Calculated Young's modulus, Poisson's ratio, elastic constant C12 and elastic constant C44 of crystals that contain germanium

The following table gives calculated values of Young's modulus, Poisson's ratio, elastic constant C12 and elastic constant C44 for 10 crystals that contain germanium. All values were obtained with PET-OMat-S in UPET.

```
crystal,Young's modulus (GPa),Poisson's ratio,C12 (GPa),C44 (GPa)
NiRuGe2 (P4/mmm),92.4,0.41,117.2,26
ZnGeAsP (R3m),61.3,0.33,57.6,30
TaGe2B (P3m1),93.7,0.33,97.2,31
Ni3PdSiGe (P3m1),142.5,0.36,184.4,50
ScAuGe (half-Heusler),96.0,0.34,89.5,54
Ru3WGe4 (R3),184.1,0.33,122.6,57
TiMnRhGe (F-43m),262.1,0.27,116.8,98
Fe2CoGe (F-43m),221.8,0.31,167.0,122
WMoSi2Ge2 (P4mm),333.4,0.19,124.8,144
ZrHf2Ge2O10 (R3m),190.5,0.36,167.6,179
```

Crystals with a higher elastic constant C44 tend, on the whole, to have a higher Young's modulus as well. One departure concerns ZrHf2Ge2O10 and TiMnRhGe. With an elastic constant C44 of 179 GPa, ZrHf2Ge2O10 exceeds TiMnRhGe (98 GPa), while its Young's modulus, at 190.5 GPa, is lower than that of TiMnRhGe, at 262.1 GPa. Within this set, the highest Young's modulus belongs to WMoSi2Ge2 (333.4 GPa), while the lowest Young's modulus is found for ZnGeAsP (61.3 GPa).